Change in volume per atom and distance to the site's neighbours calculated for point defects in crystals that contain lithium

Calculations with PET-OMat-S in UPET provided the change in volume per atom and distance to the site's neighbours of the 13 point defects in crystals that contain lithium listed here.

| crystal | crystal structure | defect | change in volume (%) | mean distance to neighbours (Å) |
|---|---|---|---|---|
| LiAl2Pd | Heusler | 25% Ni | -2.7 | 2.548 |
| LiAg2 | P-3m1 | Ni-doped, cell of 27 atoms | -2.0 | 2.829 |
| NaLiTaNbO6 | R3 | Zn-doped, cell of 40 atoms | -1.7 | 2.207 |
| Li2TaNbS6 | Pmc2_1 | W-doped, cell of 40 atoms | -0.6 | 2.427 |
| Li2RuSb2 | Cmcm | 25% Sn | 0.0 | 3.093 |
| Li2HfMoO6 | R3 | W-doped, cell of 40 atoms | 0.3 | 1.951 |
| CaLiIrH6 | F-43m | Cd-doped, cell of 36 atoms | 0.9 | 2.625 |
| LiGa2Ni | Heusler | Cu-doped, cell of 32 atoms | 0.9 | 2.608 |
| Li6MoGeO8 | P2 | 12.5% F | 1.3 | 2.143 |
| Li4ZrO4 | Cmcm | 12.5% N | 1.3 | 2.125 |
| Li4SeS | R-3m | P-doped, cell of 24 atoms | 1.4 | 2.527 |
| Li2MnF5 | C2/c | Ti-doped, cell of 32 atoms | 1.7 | 1.885 |
| LiAuSn2 | P-3m1 | In-doped, cell of 36 atoms | 3.0 | 3.073 |

In this set, LiAl2Pd with 25% Ni has the smallest change in volume per atom, -2.7 %, and In-doped LiAuSn2 the largest, 3.0 %. The change in volume per atom does not follow the distance to the site's neighbours in any clear way here. With nearly equal distance to the site's neighbours, 2.548 Å for LiAl2Pd with 25% Ni and 2.527 Å for P-doped Li4SeS, the two crystals still differ clearly in change in volume per atom, -2.7 % compared with 1.4 %.